**Results for crystals of two elements: effective electron mass, band gap and effective hole mass**

For 6 crystals of two elements, the effective electron mass, band gap and effective hole mass were calculated with LDA (VWN) using FLEUR, and the results are collected in the table below. All structures were first relaxed with PBE and then used unchanged in the calculations. Unlike the other columns, the mean atomic mass requires no calculation, as it is fixed by the formula.

```
crystal,electron mass (mₑ),band gap (eV),mean atomic mass (u),hole mass (mₑ)
CdTe (zinc blende),0.030,0.3,120,0.08
ZnTe (zinc blende),0.061,0.8,96,0.15
PbCl2 (rutile),0.598,2.9,93,1.34
MgTe (zinc blende),0.157,2.1,76,0.39
HfO2 (P2_1/c),1.390,3.8,70,2.41
BSb (zinc blende),0.315,0.8,66,0.21
```

HfO2 tops the table for effective hole mass with 2.41 mₑ, while CdTe comes last with 0.08 mₑ. On the whole, the effective hole mass tends to rise with the band gap. The mean effective hole mass is 0.21 mₑ among the 3 crystals that contain tellurium and 1.32 mₑ among the rest.